## Computed lattice parameter c, formation energy and density for a set of crystals of space group Pbcn that contain oxygen

We begin with a table of 6 crystals of space group Pbcn that contain oxygen and their lattice parameter c, formation energy and density. The values come from calculations with SevenNet-0+D3(BJ), carried out in SevenNet.

| crystal | c (Å) | formation energy (eV/atom) | density (g/cm³) |
|---|---|---|---|
| SiO2 | 4.502 | -2.7089 | 4.3 |
| TaAlO4 | 4.784 | -3.0131 | 7.4 |
| GeO2 | 4.808 | -1.7313 | 6.2 |
| MgNb2O6 | 5.068 | -2.6975 | 4.9 |
| SnO2 | 5.282 | -1.7901 | 6.9 |
| CO2 | 5.934 | -1.3483 | 1.7 |

There is a tendency in the table for the formation energy to be higher where the lattice parameter c is larger. The tendency is not without exceptions. Compare TaAlO4 with SiO2: the lattice parameter c of TaAlO4, 4.784 Å, is larger than the 4.502 Å of SiO2, and yet the formation energy of TaAlO4, -3.0131 eV/atom, is lower than that of SiO2, -2.7089 eV/atom. If we replace one element by the one below it in the periodic table, as in CO2 -1.3483 eV/atom, SiO2 -2.7089 eV/atom, GeO2 -1.7313 eV/atom, SnO2 -1.7901 eV/atom, the formation energy does not change in one direction only. Of all the crystals listed, CO2 has the highest formation energy, at -1.3483 eV/atom. The lowest formation energy belongs to TaAlO4, at -3.0131 eV/atom. The lattice parameter c is almost the same for TaAlO4 and GeO2, at 4.784 Å and 4.808 Å. Their formation energies, -3.0131 eV/atom and -1.7313 eV/atom, differ clearly.